The density of states near the Fermi level and work function shown here were calculated for 6 films with (111) faces with VASP 6.6.1 at the PBEsol+SOC level. The calculations start from structures that had already been relaxed with PBEsol.

| crystal | crystal structure | film | DOS within 0.2 eV of the Fermi level (states/eV per atom) | work function (eV) |
|---|---|---|---|---|
| Mo3S2O4(111) | – | 8 Å, S at the surface | 0.667 | 5.499 |
| CoPt3(111) | – | 11 Å, Co at the surface | 1.427 | 5.490 |
| Ti2Co3Pt15(111) | – | 11 Å, Ti at the surface | 1.375 | 5.377 |
| Co(111) | fcc | 10.0 Å | 1.071 | 5.176 |
| Mo3Se2O4(111) | – | 8 Å, Se at the surface | 0.549 | 4.910 |
| Al2Pt(111) | antifluorite | 6.8 Å | 0.451 | 4.209 |

No crystal in the table exceeds the work function of Mo3S2O4(111), 5.499 eV, and none falls below that of Al2Pt(111), 4.209 eV. A larger work function tends to come with a higher density of states near the Fermi level. The trend does not always hold. Mo3S2O4(111) has a larger work function than Ti2Co3Pt15(111) (5.499 eV against 5.377 eV), yet its density of states near the Fermi level is lower: 0.667 states/eV per atom compared with 1.375 states/eV per atom. For Mo3S2O4(111) the work function is 5.499 eV, for CoPt3(111) it is 5.490 eV, almost the same. The density of states near the Fermi level, by contrast, is 0.667 states/eV per atom for Mo3S2O4(111) and 1.427 states/eV per atom for CoPt3(111). A mean work function of 5.348 eV holds for the 3 crystals that contain cobalt. The rest average 4.873 eV.